**Computed maximum atomic spin moments for a set of crystals of space group C222**

Calculated values of the maximum atomic spin moments are presented for 6 crystals of space group C222. The calculations were carried out with the unnamed code at the HSE06 level. Structural relaxation was carried out beforehand at the PBEsol level. Unlike the other columns, the mean atomic mass is determined by the formula and not by calculation.

| crystal | max. spin moment of an atom (μB) | mean atomic mass (u) |
|---|---|---|
| TiNbGe2O8 | 0.578 | 34.50 |
| HfTiTa2O8 | 0.707 | 59.69 |
| Hf2TiVO8 | 0.811 | 48.65 |
| ZrHfMo2O8 | 1.153 | 49.13 |
| Hf2TiRuO8 | 1.212 | 52.83 |
| Mn2TeSe | 4.263 | 79.11 |

A larger maximum atomic spin moment is, for the most part, accompanied by a higher mean atomic mass. ZrHfMo2O8 and HfTiTa2O8 run counter to this tendency. The maximum atomic spin moment of ZrHfMo2O8 (1.153 μB) exceeds that of HfTiTa2O8 (0.707 μB), whereas the mean atomic mass of ZrHfMo2O8 (49.13 u) is lower than that of HfTiTa2O8 (59.69 u). Across the table, the maximum atomic spin moment spans from 0.578 μB in TiNbGe2O8 up to 4.263 μB in Mn2TeSe.